## Crystals that contain indium compared by width of the top valence band, shortest interatomic distance and band gap

The table lists width of the top valence band, shortest interatomic distance and band gap for 10 crystals that contain indium, all calculated with PBEsol in the unnamed code.

| crystal | structure | top valence band width (eV) | shortest distance (Å) | band gap (eV) |
|---|---|---|---|---|
| In2O3 | corundum | 0.22 | 2.131 | 1.1 |
| In2Si2O7 | C2/m | 0.29 | 1.618 | 2.9 |
| InHO2 | Pmn2_1 | 0.41 | 1.067 | 2.0 |
| In2S3 | corundum | 0.46 | 2.558 | 0.5 |
| InHO2 | Pnnm | 0.49 | 1.216 | 2.0 |
| Zn3In2O6 | R3m | 0.59 | 1.934 | 0.6 |
| In2O3 | P-3m1 | 0.70 | 2.085 | 0.7 |
| CdIn2Se4 | P-42m | 0.75 | 2.607 | 0.9 |
| CdIn2Te4 | I-4 | 1.03 | 2.803 | 0.8 |
| TlInTe2 | I4/mcm | 1.22 | 2.827 | 0.3 |

In most cases, the shortest interatomic distance is smaller where the band gap is larger. CdIn2Se4 runs against this: its band gap is larger than that of Zn3In2O6 (0.9 eV against 0.6 eV), yet its shortest interatomic distance, 2.607 Å, is larger than the 1.934 Å of Zn3In2O6. The same kind of exception occurs for CdIn2Te4 against In2S3. With 0.8 eV, CdIn2Te4 has the larger band gap of the two (0.5 eV for In2S3), while its shortest interatomic distance of 2.803 Å is larger than the 2.558 Å of In2S3. The 6 crystals that contain oxygen have a mean band gap of 1.6 eV, the others one of 0.6 eV. Of the crystals in the table, In2Si2O7 has the largest band gap, 2.9 eV, and TlInTe2 the smallest band gap, 0.3 eV.